### Computed mean nearest-neighbour distance and surface energy of selected films that contain aluminium

This table lists the mean nearest-neighbour distance and surface energy of 17 films that contain aluminium, calculated with SevenNet-0+D3(BJ) in SevenNet.

```
crystal	crystal structure	film	mean nearest-neighbour distance (Å)	surface energy (J/m²)
ScAl5N6(010)	C2/m	4.4 Å	2.023	4.2
Sc4AlN5(100)	C2/m	9.1 Å	2.058	3.6
LiAlO2(11-20)	R-3m	7.0 Å	1.879	2.4
AlGa2N3(11-20)	P3m1	6.3 Å	1.865	2.2
Al2O3(0001)	R-3c	4.3 Å	1.745	2.1
ScAl3N4(11-20)	P3m1	8.0 Å	1.873	2.0
TaAlO4(010)	Pbcn	5.6 Å	1.806	1.1
AlGaIn2O6(11-20)	R-3	7.9 Å	1.938	1.1
GaAlP2(11-20)	P3m1	9.6 Å	2.340	1.0
Al5As2P3(11-20)	R3m	7.9 Å	2.354	1.0
Al2AsP(11-20)	P3m1	7.8 Å	2.370	0.9
Al2GaAsP2(010)	Imm2	3.9 Å	2.328	0.8
AlGa4As5(11-20)	R3m	8.1 Å	2.436	0.8
Al4GaSb2P3(11-20)	R3m	6.1 Å	2.421	0.8
AlIn2SbAs2(010)	Imm2	8.7 Å	2.589	0.6
AlGa2Sb3(11-20)	P3m1	6.5 Å	2.638	0.6
GaAlSb2(11-20)	P3m1	6.5 Å	2.650	0.6
```

Of the crystals listed, GaAlSb2(11-20) has the largest mean nearest-neighbour distance (2.650 Å) and Al2O3(0001) the smallest (1.745 Å). Crystals with a higher surface energy tend to have a smaller mean nearest-neighbour distance, although the relation is not strict. The tendency does not hold for Sc4AlN5(100) and TaAlO4(010). Although the surface energy of Sc4AlN5(100) is higher (3.6 J/m² compared with 1.1 J/m²), its mean nearest-neighbour distance, 2.058 Å, is larger than that of TaAlO4(010), 1.806 Å.